The table below lists 10 crystals of the WC type with their lattice parameter c and minimum optical phonon frequency, all calculated with SevenNet-l3i5 in SevenNet.

| crystal | c (Å) | min. optical phonon at Γ (cm⁻¹) |
|---|---|---|
| NbN | 2.898 | 434.0 |
| NbC | 2.910 | 402.6 |
| AlCu | 4.124 | 168.9 |
| VN | 2.649 | 457.4 |
| CuRu | 4.356 | 83.5 |
| MoP | 3.195 | 331.9 |
| WN | 2.909 | 216.5 |
| RuSi | 3.575 | 268.1 |
| CrN | 2.597 | 349.4 |
| TaN | 2.901 | 388.1 |

Crystals with a higher minimum optical phonon frequency mostly have a smaller lattice parameter c, although this is a tendency rather than a strict rule. An exception appears with NbN and CrN. The lattice parameter c of NbN is larger (2.898 Å, against 2.597 Å for CrN), even though NbN has the higher minimum optical phonon frequency (434.0 cm⁻¹, against 349.4 cm⁻¹). MoP and WN form a further exception. The minimum optical phonon frequency of MoP is higher (331.9 cm⁻¹ against 216.5 cm⁻¹ for WN), while the lattice parameter c of MoP is larger, with 3.195 Å against 2.909 Å. The series VN 2.649 Å, NbN 2.898 Å, TaN 2.901 Å changes only one element, taken from successive rows of one group. The lattice parameter c grows at every step.